### Calculated minimum direct gap and density for crystals of two elements

This table covers 8 crystals of two elements. Its columns give the minimum direct gap and density. The numbers come from mBEEF calculations run in VASP.

| crystal | minimum direct gap (eV) | density (g/cm³) |
|---|---|---|
| CdSe (zinc blende) | 1.217 | 5.423 |
| CdS (P3m1) | 1.835 | 4.647 |
| CdS (P6_3mc) | 1.856 | 4.644 |
| Si7Sn (R3m) | 0.878 | 3.034 |
| MoN2 (P6_3/mmc) | 1.234 | 7.312 |
| CdS (rock salt) | 2.399 | 5.809 |
| Al2Ru (Fddd) | 1.251 | 6.314 |
| MgSe (zinc blende) | 3.795 | 3.277 |

The density and the minimum direct gap do not follow each other in any clear way. Knowing one does not tell you the other in this table. Which crystal has the highest density? The answer is MoN2, with 7.312 g/cm³. The lowest density is found for Si7Sn, with 3.034 g/cm³.